# Calculated change in volume per atom and distance to the site's neighbours for point defects in crystals that contain iron

The table lists the change in volume per atom and distance to the site's neighbours of 16 point defects in crystals that contain iron, as calculated with EAM in LAMMPS.

| crystal | crystal structure | defect | change in volume (%) | mean distance to neighbours (Å) |
|---|---|---|---|---|
| FeCoNiPd | Pmmm | 25% Au | 3.0 | 2.6478 |
| Fe2Co3Ni3 | P-4m2 | 16.7% Pd | 2.7 | 2.5597 |
| TiFe2 | P6_3/mmc | 4.17% Mo | 1.2 | 2.4861 |
| Fe3Co4 | I4mm | 5% Pd | 0.8 | 2.5170 |
| FeNi6Pt | P4/mmm | Al-doped, cell of 32 atoms | 0.6 | 2.5446 |
| Fe3Co2Ni7 | Pmm2 | 7.14% Pt | 0.5 | 2.5293 |
| Fe2Ni5 | Immm | 20% Co | 0.3 | 2.5058 |
| Fe5Co | P-3m1 | 20% Cu, −0.8% biaxial strain in the (0001) plane | 0.2 | 2.5266 |
| FeNi3 | I4/mmm | 12.5% Cu | 0.0 | 2.5151 |
| Fe2Co3Pt3 | P-4m2 | 25% Cu | 0.0 | 2.5796 |
| Fe3Co2Ni | P-3m1 | Pt-doped, cell of 36 atoms | -0.1 | 2.4883 |
| Fe | bcc | 3.12% Ni | -0.1 | 2.4808 |
| FeCo | R-3m | Ni-doped, cell of 32 atoms | -0.2 | 2.5187 |
| FeCo2Pt | C2/m | 12.5% Ni | -0.3 | 2.5568 |
| Fe3CoNi2 | P3m1 | 8.33% Pt | -0.3 | 2.6397 |
| FePd | R-3m | 6.25% Ni | -0.8 | 2.6214 |

The change in volume per atom ranges from -0.8 % for FePd with 6.25% Ni to 3.0 % for FeCoNiPd with 25% Au. For these crystals, the distance to the site's neighbours shows no clear dependence on the change in volume per atom.